Crystals that contain zirconium: density and mean nearest-neighbour distance

This table contains calculated density and mean nearest-neighbour distance for 14 crystals that contain zirconium. Method: optB88-vdW. Program: CP2K 2026.2. The mean atomic mass follows directly from the formula of each crystal and is not a result of the calculations.

| crystal | density (g/cm³) | mean atomic mass (u) | mean nearest-neighbour distance (Å) |
|---|---|---|---|
| ZrTi2N3 (P-3m1) | 6.034 | 38.16 | 2.17 |
| ZrNCl (R-3m) | 4.486 | 46.89 | 2.35 |
| ZrC (rock salt) | 6.591 | 51.62 | 2.35 |
| ZrC (NiAs type) | 6.497 | 51.62 | 2.36 |
| ZrVMo2Si4 (Pmm2) | 5.905 | 55.80 | 2.55 |
| ZrHf3O8 (Cmmm) | 9.686 | 62.89 | 2.18 |
| Ba2ZrHfO6 (Fm-3m) | 7.157 | 64.04 | 2.27 |
| ZrSeS (R3m) | 4.621 | 67.42 | 2.64 |
| ZrNbTe2S2 (P2/m) | 5.485 | 83.91 | 2.64 |
| ZrHf3C4 (Cmmm) | 11.038 | 84.34 | 2.32 |
| ZrHfBr7Cl (P1) | 4.543 | 86.45 | 2.54 |
| Zr2Te3Se (P3m1) | 5.806 | 107.37 | 2.88 |
| ZrHfTi2Te8 (P2/m) | 6.395 | 115.52 | 2.85 |
| ZrIr3 (Cu3Au type) | 17.606 | 166.97 | 2.81 |

A higher mean atomic mass mostly goes with a larger mean nearest-neighbour distance in this set. The tendency does not hold in every case. Compare ZrHf3C4 and ZrVMo2Si4: the former has the higher mean atomic mass (84.34 u against 55.80 u), but its mean nearest-neighbour distance is smaller (2.32 Å against 2.55 Å). Across the table, the mean nearest-neighbour distance ranges from 2.17 Å for ZrTi2N3 to 2.88 Å for Zr2Te3Se.